Point defects in crystals that contain sulfur and their defect formation energy and maximum gap near the Fermi level

The numbers below are calculated, not measured. They give defect formation energy and maximum gap near the Fermi level for 15 point defects in crystals that contain sulfur, from PBE runs in the unnamed plane-wave code.

| crystal | crystal structure | defect | defect formation energy (eV) | max. gap near the Fermi level (eV) |
|---|---|---|---|---|
| BaS2 | C2/c | O interstitial, cell of 25 atoms | −1.11 | 1.368 |
| ZnCd2S3 | Imm2 | Cd-on-Zn antisite, cell of 30 atoms | 0.33 | 1.234 |
| ZnS | wurtzite | Li interstitial, cell of 37 atoms | 1.00 | 2.050 |
| KNaH2S2 | Pm | H vacancy (site 2 of 2), cell of 35 atoms | 1.55 | 2.612 |
| PtSn2Se3S3 | – | S vacancy (site 1 of 3), sheet, cell of 26 atoms | 1.64 | 0.266 |
| VS2O8 | R3 | O vacancy (site 3 of 8), cell of 32 atoms | 2.05 | 1.189 |
| Zn3CdTe2SeS | Cm | Se-on-Cd antisite, cell of 32 atoms | 2.13 | 0.821 |
| GaCuSeS | Cc | S vacancy, +0.75% biaxial strain in the (001) plane, cell of 31 atoms | 2.53 | 0.557 |
| Cr2CdS4 | spinel | S vacancy, cell of 27 atoms | 2.68 | 0.619 |
| MgCd4Te4S | Cm | Cd vacancy (site 4 of 4), cell of 29 atoms | 2.73 | 0.864 |
| In8TeSeS6 | Cm | In vacancy (site 3 of 6), cell of 31 atoms | 3.11 | 0.720 |
| Zn2SeS | P3m1 | S vacancy (site 1 of 2), cell of 31 atoms | 3.54 | 1.543 |
| MgZnSeS | P3m1 | Se vacancy (next to 4 Mg), cell of 47 atoms | 3.67 | 1.230 |
| NbCu3Se3S | R3m | S vacancy, cell of 31 atoms | 3.76 | 1.170 |
| Be4Se3S | P-43m | S vacancy, cell of 63 atoms | 5.19 | 1.900 |

There is no clear trend between defect formation energy and maximum gap near the Fermi level in these crystals. Of all these crystals, the H vacancy in KNaH2S2 has the largest maximum gap near the Fermi level and the S vacancy in PtSn2Se3S3 the smallest. The values are 2.612 eV and 0.266 eV.